### Change in volume per atom, density of states near the Fermi level, distance to the site's neighbours and maximum atomic spin moment across point defects in crystals that contain iron, as calculated

The change in volume per atom, density of states near the Fermi level, distance to the site's neighbours and maximum atomic spin moment shown for these 17 point defects in crystals that contain iron are calculated values, obtained with PBE in VASP.

```
crystal     crystal structure                      defect  change in volume (%)  DOS within 0.4 eV of the Fermi level (states/eV per atom)  mean distance to neighbours (Å)  max. spin moment of an atom (μB)
Mg3FeB8                  Cmmm  Mn-doped, cell of 24 atoms                −2.172                                                      0.319                             2.38                              2.41
LuFe2             cubic Laves                      25% Sc                −1.907                                                      0.919                             2.96                              1.77
Fe3Pt              Cu3Au type                    16.7% Co                −0.993                                                      1.043                             2.63                              2.72
Fe8CN                   Fm-3m                    12.5% Ni                −0.916                                                      0.902                             1.87                              3.01
FeAuPd6                P4/mmm  Pt-doped, cell of 32 atoms                −0.451                                                      1.001                             2.80                              3.30
FeCoB                    Fmmm                       25% C                −0.170                                                      0.881                             2.13                              2.08
FePd3              Cu3Au type  Zn-doped, cell of 32 atoms                 0.166                                                      0.983                             2.77                              3.26
Fe2Ni                  I4/mmm                    11.1% Zn                 0.560                                                      0.832                             2.54                              2.53
FePd                     R-3m  Cr-doped, cell of 32 atoms                 0.730                                                      1.055                             2.74                              2.95
Fe2TeSe                 P-6m2  Cl-doped, cell of 32 atoms                 0.866                                                      1.063                             2.67                              2.44
FeCo2Ni                  Cmmm                      25% Al                 1.135                                                      1.136                             2.54                              2.56
AlFe3                   Fm-3m  Cd-doped, cell of 32 atoms                 2.100                                                      0.955                             2.58                              2.41
Fe                        bcc                    12.5% Ni                 2.341                                                      0.935                             2.47                              2.57
Fe7Co                   Im-3m  Au-doped, cell of 32 atoms                 2.838                                                      0.787                             2.58                              2.53
FeCo                CsCl type                      25% Ru                 4.887                                                      0.760                             2.50                              2.84
Fe3CoB4                    Pm                       25% P                 8.748                                                      0.719                             2.03                              0.79
Ga2FeNi5N2             I4/mmm                      20% In                14.158                                                      0.576                             2.59                              1.91
```

As far as this table goes, density of states near the Fermi level and change in volume per atom appear unrelated. Among the 3 crystals that contain nickel, the mean change in volume per atom is 5.284 %, compared with 1.148 % among the others.